Below are 9 crystals that contain titanium. Their volume per atom and density come from PBEsol calculations run in VASP. Unlike the other columns, the mean atomic mass comes from the formula, not from the calculations.

```
crystal        structure  volume per atom (Å³)  density (g/cm³)  mean atomic mass (u)
Ti3MoSi2Ge2         Pmm2                15.050             6.08                 55.12
Zr4TiN5             R-3m                11.320             7.08                 48.28
TiSnPb2O6           I4/m                12.738             8.83                 67.70
Ti2NbAl12Mo       P4/mmm                15.354             4.11                 38.02
TiTaWN3              P-6                10.603            11.87                 75.78
TiSnPb2O6           Pmm2                13.152             8.55                 67.70
TiSnO4           P-42_1m                11.297             5.65                 38.43
TiTe         zinc blende                30.976             4.70                 87.73
ZrTi6TaSi8          Pmm2                14.730             5.52                 49.00
```

In most cases a crystal whose density is higher than another's has a volume per atom that is smaller. One case against the tendency: TiSnPb2O6 (Pmm2) has a density of 8.55 g/cm³ and TiSnO4 one of 5.65 g/cm³, but the volume per atom of TiSnPb2O6 (Pmm2) (13.152 Å³) is larger than that of TiSnO4 (11.297 Å³). Compared with TiSnO4, the crystal TiSnPb2O6 (Pmm2) is denser despite its larger volume per atom. The explanation lies in the mean atomic mass, 67.70 u for TiSnPb2O6 (Pmm2) and 38.43 u for TiSnO4. Density divides this mass by the volume per atom, so the heavier atoms give the higher value.